Values of ionisation energy, surface energy, minimum direct gap and mean nearest-neighbour distance are given for 7 films that contain germanium. They were obtained from PBEsol calculations run in GPAW 26.7.0.

```
crystal,crystal structure,film,ionisation energy (eV),surface energy (J/m²),minimum direct gap (eV),mean nearest-neighbour distance (Å)
PtGeO3(010),Cc,5.9 Å,5.98,1.3,0.456,1.869
Ge4Te2SeS(010),Cm,10.0 Å,4.76,0.4,0.707,2.553
GeSnSeS(110),Pmc2_1,14.6 Å,4.82,0.3,0.938,2.496
MgGeO3(100),Pnma,5.1 Å,6.20,1.3,2.271,1.867
Ge2TeSe(11-20),R3m,4.1 Å,4.60,0.3,0.677,2.618
Ca2Ge2Te3Se3(010),Cm,9.6 Å,4.80,0.3,0.835,2.639
Ge2SnO6(001),C2/c,5.3 Å,6.93,1.2,1.504,1.799
```

A larger mean nearest-neighbour distance mostly goes with a lower ionisation energy in these crystals. Counter to this, Ca2Ge2Te3Se3(010) combines a larger mean nearest-neighbour distance than Ge4Te2SeS(010) (2.639 Å against 2.553 Å) with a higher ionisation energy (4.80 eV against 4.76 eV). The ionisation energy ranges from 4.60 eV for Ge2TeSe(11-20) to 6.93 eV for Ge2SnO6(001).